The calculations used vdW-DF-cx in SIESTA and cover 10 point defects in crystals that contain iron. For each, the table gives the maximum atomic spin moment and density of states near the Fermi level. All structures were first relaxed with PBEsol, a method other than the one used here.

| crystal | crystal structure | defect | max. spin moment of an atom (μB) | DOS within 0.4 eV of the Fermi level (states/eV per atom) |
|---|---|---|---|---|
| Li3FeN2 | Ibam | Fe vacancy, cell of 23 atoms | 1.40 | 0.339 |
| TiFeO3 | R-3 | Ru-doped, cell of 40 atoms | 3.55 | 0.347 |
| LaFe2BiO6 | R3 | 12.5% Ti | 3.58 | 0.378 |
| MnFe2Ni6Pt3 | Pmm2 | 8.33% Li | 3.45 | 0.837 |
| Fe3CoNi8 | Pmmm | 6.25% Al | 2.86 | 0.862 |
| Fe3Pd3Pt2 | P-4m2 | 12.5% Zn | 2.97 | 0.883 |
| Fe7Co4Ni3 | P4/mmm | 14.3% Zn | 2.73 | 0.963 |
| Fe2Ni3Pt3 | P4mm | 16.7% Au | 3.12 | 0.977 |
| Fe4Ni7Pt5 | Cmm2 | 20% Ir | 3.06 | 0.994 |
| MnFe3 | P4/mmm | Fe vacancy (next to 8 Fe), cell of 31 atoms | 2.03 | 1.315 |

The data give no clear sign that the density of states near the Fermi level depends on the maximum atomic spin moment. The Fe vacancy in MnFe3 shows the highest density of states near the Fermi level, 1.315 states/eV per atom. At the other end, the Fe vacancy in Li3FeN2 has the lowest density of states near the Fermi level, 0.339 states/eV per atom.